The mean nearest-neighbour distance and density of crystals that contain silver

This table gives the mean nearest-neighbour distance and density for 8 crystals that contain silver. The values come from calculations with SevenNet-0, done in SevenNet. The mean atomic mass in the table was not calculated. It is taken from the formula.

\begin{tabular}{lrrrr}
\hline
crystal & structure & mean atomic mass (u) & mean nearest-neighbour distance (Å) & density (g/cm³) \\
\hline
LiGa2AgS4 & I-42m & 47.8 & 2.37 & 3.75 \\
V4AgBiO12 & P-1 & 39.6 & 1.81 & 4.24 \\
BaAg2SnS4 & I222 & 75.0 & 2.56 & 4.78 \\
AgGe2BiP4 & I-4 & 73.3 & 2.44 & 5.09 \\
Ag6BiSbSe6 & R3 & 103.7 & 2.63 & 6.63 \\
InAgSn2O6 & I-42m & 55.6 & 2.14 & 7.18 \\
Cu2AgSn & Amm2 & 88.4 & 2.74 & 9.08 \\
Ag2AuSn & P3m1 & 132.9 & 2.89 & 10.87 \\
\hline
\end{tabular}

Crystals with a higher density mostly have a higher mean atomic mass as well. There are exceptions. InAgSn2O6 and BaAg2SnS4 go against this tendency. The density of InAgSn2O6 is higher, 7.18 g/cm³ against 4.78 g/cm³. Yet its mean atomic mass is lower, 55.6 u against 75.0 u. BaAg2SnS4 is less dense than InAgSn2O6, although its atoms are heavier. Its atoms take up more room: 26.053 Å³ against 12.867 Å³. This explains the difference, since density is mean atomic mass over volume per atom. Some of these crystals exist only on paper. Calculations like these do not show whether they can be made.